# Surface energy and ionisation energy for films with (100) faces

VASP calculations with PBE gave the surface energy and ionisation energy of the 7 films with (100) faces tabulated below.

```json
[
  {"crystal": "AlB2N3(100)", "crystal structure": "I-4m2", "film": "4.1 Å", "surface energy (J/m²)": 2.3, "ionisation energy (eV)": 5.2},
  {"crystal": "ZrSiO4(100)", "crystal structure": "I-4m2", "film": "7.5 Å", "surface energy (J/m²)": 0.6, "ionisation energy (eV)": 5.8},
  {"crystal": "BaSrHf2O6(100)", "crystal structure": "I-42m", "film": "11.7 Å", "surface energy (J/m²)": 1.2, "ionisation energy (eV)": 5.7},
  {"crystal": "Si3C(100)", "crystal structure": "Fmm2", "film": "6.8 Å", "surface energy (J/m²)": 1.2, "ionisation energy (eV)": 4.9},
  {"crystal": "SrSnO3(100)", "crystal structure": "Pnma", "film": "8.7 Å", "surface energy (J/m²)": 1.1, "ionisation energy (eV)": 6.0},
  {"crystal": "Al4GaAs2P3(100)", "crystal structure": "Imm2", "film": "5.9 Å", "surface energy (J/m²)": 0.8, "ionisation energy (eV)": 5.5},
  {"crystal": "TiBrCl(100)", "crystal structure": "P4/nmm", "film": "11.5 Å", "surface energy (J/m²)": 0.1, "ionisation energy (eV)": 4.4}
]
```

Of these crystals, AlB2N3(100) has the highest surface energy, at 2.3 J/m², and TiBrCl(100) the lowest surface energy, at 0.1 J/m². The ionisation energy shows no clear dependence on the surface energy in these data.